**Table of ionisation energy and band gap for films with (110) faces**

VASP 6.6.1 was used to calculate the ionisation energy and band gap of 8 films with (110) faces with PBEsol, and the results were entered in the table.

```
crystal	crystal structure	film	ionisation energy (eV)	band gap (eV)
CsCl(110)	CsCl type	17.3 Å	5.45	4.512
MgCdTe2(110)	I-42d	9.1 Å	5.61	1.975
LuNbO4(110)	I4_1/amd	10.1 Å	7.43	3.717
NaF(110)	rock salt	16.4 Å	6.23	5.001
CdS(110)	zinc blende	8.2 Å	6.00	1.666
LiAgCl2(110)	P4/mmm	10.7 Å	5.09	1.349
YSc4N5(110)	I4/mmm	4.6 Å	3.00	0.199
PbSnS2(110)	P4/mmm	5.9 Å	4.29	1.295
```

Crystals with a higher ionisation energy tended to have a larger band gap as well. An exception was CdS(110): its ionisation energy of 6.00 eV was higher than the 5.45 eV of CsCl(110), yet its band gap, 1.666 eV, was smaller than that of CsCl(110), 4.512 eV. Of the crystals listed, LuNbO4(110) had the highest ionisation energy, 7.43 eV, and YSc4N5(110) had the lowest ionisation energy, 3.00 eV.